**Band gap, volume per atom and density of crystals that contain oxygen: calculated values**

Scope: 18 crystals that contain oxygen. Quantities: band gap, volume per atom and density. Method: LDA, run in GPAW. Mean atomic mass is derived from the formula, not from the calculations.

```
crystal            band gap (eV)  volume per atom (Å³)  density (g/cm³)  mean atomic mass (u)
RbLuO2 (R-3m)              0.352                17.613             6.89                  73.1
BaSrHf2O6 (Amm2)           3.567                13.767             8.18                  67.8
InAgO2 (R-3m)              0.377                14.073             7.51                  63.7
Ba2TaGaO6 (Fm-3m)          3.995                12.725             8.11                  62.1
NbO (Pm-3m)                0.000                11.887             7.61                  54.5
Ta3VO10 (Pm)               1.080                12.783             6.99                  53.8
ReWMoO9 (P3m1)             0.000                13.038             6.47                  50.8
HfTiO4 (P-42_1m)           2.372                11.125             7.22                  48.4
CaWO4 (I4_1/a)             4.176                12.183             6.54                  48.0
Hf2TiSiO8 (I-4m2)          3.832                11.149             6.96                  46.7
LaScO3 (P-6m2)             1.386                17.829             4.32                  46.4
KLaZr2O6 (P4/mmm)          3.055                13.433             5.64                  45.6
LaYNb2O8 (C2)              3.676                12.372             6.06                  45.1
Y2MnNiO6 (P-6m2)           0.000                11.595             5.55                  38.7
Ge3SnO8 (C2/m)             1.471                 9.826             6.54                  38.7
ZnFeO2 (P-6m2)             0.000                10.906             5.83                  38.3
GeO2 (Pa-3)                1.334                 8.527             6.79                  34.9
BeO (zinc blende)          6.710                 6.766             3.07                  12.5
```

Sorting by mean atomic mass shows a tendency: a higher mean atomic mass is usually paired with a larger volume per atom. Ba2TaGaO6 departs from the tendency relative to LaScO3: a higher mean atomic mass (62.1 u against 46.4 u) with a smaller volume per atom (12.725 Å³ against 17.829 Å³).